### Crystals of space group Immm that contain selenium: band gaps

For 6 crystals of space group Immm that contain selenium, the band gaps given below were calculated with r2SCAN using VASP. Before these calculations, the structures were relaxed with PBE. Mean atomic mass is fixed by the formula and needs no calculation.

| crystal | band gap (eV) | mean atomic mass (u) |
|---|---|---|
| Hf2TiSe6 | 0.000 | 97.6 |
| Hf2NbSe6 | 0.000 | 102.6 |
| ZrHf3Se8 | 0.319 | 104.9 |
| Hf2SnSe6 | 0.000 | 105.5 |
| Pb5SeS4 | 0.737 | 124.3 |
| Pb3TeSe2 | 0.718 | 151.2 |

The mean atomic mass of ZrHf3Se8 (104.9 u) is close to that of Hf2SnSe6 (105.5 u), while the band gap is 0.319 eV and 0.000 eV respectively. Mean atomic mass and band gap tend to rise together, a higher mean atomic mass mostly going with a larger band gap. Hf2SnSe6 departs from this: its mean atomic mass is higher than that of ZrHf3Se8 (105.5 u against 104.9 u), yet its band gap is smaller (0.000 eV against 0.319 eV).